The table below lists the volume per atom and density of 12 crystals of two elements, which I calculated with PBE in the unnamed code. The mean atomic mass was derived from the formula rather than from the runs.

```
crystal    structure  volume per atom (Å³)  density (g/cm³)  mean atomic mass (u)
HfTa            Cmcm                  21.0            14.24                 179.7
SnTe           I-4m2                  46.8             4.37                 123.2
CsBr       CsCl type                  42.3             4.18                 106.4
V2W             R-3m                  14.9            10.62                  95.2
Mo3Si           Cmmm                  16.4             7.98                  79.0
BaO        rock salt                  21.6             5.88                  76.7
AlRu     zinc blende                  21.2             5.02                  64.0
Sc3Pd          Fm-3m                  20.6             4.87                  60.3
RuSi6         P4/mmm                  16.0             3.99                  38.5
NbC3        P6_3/mmc                  10.6             5.06                  32.2
Mg8O7             P1                  10.4             3.26                  20.4
Be3B      Cu3Au type                   7.2             2.18                   9.5
```

Crystals with a larger volume per atom mostly had a higher mean atomic mass as well. This did not hold for AlRu compared with V2W. With a larger volume per atom of 21.2 Å³ against 14.9 Å³, AlRu still had a lower mean atomic mass, 64.0 u against 95.2 u. The smallest volume per atom belonged to Be3B (7.2 Å³) and the largest volume per atom to SnTe (46.8 Å³).